Table of elastic constant C11, lattice parameter a and birefringence for crystals of space group P3_221

We calculate the elastic constant C11, lattice parameter a and birefringence of 6 crystals of space group P3_221 with PBEsol, using VASP 6.6.1, and collect the results in the table below.

<table>
<tr><th>crystal</th><th>C11 (GPa)</th><th>a (Å)</th><th>birefringence, extraordinary less ordinary index</th></tr>
<tr><td>S</td><td>7</td><td>4.4354</td><td>0.8541</td></tr>
<tr><td>SiS2</td><td>47</td><td>5.6802</td><td>0.1651</td></tr>
<tr><td>GeO2</td><td>57</td><td>4.9876</td><td>0.0327</td></tr>
<tr><td>AlNO4</td><td>105</td><td>4.4127</td><td>0.0291</td></tr>
<tr><td>AlAsO4</td><td>50</td><td>5.0499</td><td>0.0163</td></tr>
<tr><td>SiO2</td><td>75</td><td>4.9583</td><td>0.0098</td></tr>
</table>

Of all entries, S shows the highest birefringence (0.8541) and SiO2 the lowest (0.0098). In general, a higher birefringence goes with a lower elastic constant C11 in this table. The tendency breaks for GeO2 and AlAsO4. With 0.0327 against 0.0163, the birefringence of GeO2 is higher, yet its elastic constant C11 (57 GPa) is higher than that of AlAsO4 (50 GPa).